### Calculated electron affinity, band gap and ionisation energy of sheets that contain selenium

The following table lists 7 sheets that contain selenium together with their electron affinity, band gap and ionisation energy, values that were obtained from r2SCAN calculations carried out in GPAW 26.7.0. Before these calculations were carried out, the crystal structures had been relaxed with a different method, PBE+D3(BJ).

| crystal | form | electron affinity (eV) | band gap (eV) | ionisation energy (eV) |
|---|---|---|---|---|
| GaSe | 2 layers | 3.73 | 2.0 | 5.8 |
| InSe | turned 180°, Se over Se | 4.42 | 1.6 | 6.0 |
| MoSe2 | turned 180°, Se over Mo | 4.04 | 1.2 | 5.3 |
| SnSe2 | parallel, Se over a deeper Se | 5.32 | 0.9 | 6.3 |
| PtSe2 | parallel, Se over Pt | 4.62 | 0.8 | 5.4 |
| HfSe2 | 4 layers | 5.09 | 0.7 | 5.8 |
| ZrSe2 | 4 layers | 5.31 | 0.5 | 5.8 |

As a rough tendency, rather than a strict rule, the electron affinity is smaller for those crystals whose band gap is larger. An exception can be seen in SnSe2 compared with HfSe2, since SnSe2 has a larger band gap (0.9 eV as opposed to 0.7 eV) but a larger electron affinity (5.32 eV as opposed to 5.09 eV). The largest band gap in the table is found for GaSe, namely 2.0 eV, and the smallest for ZrSe2, namely 0.5 eV.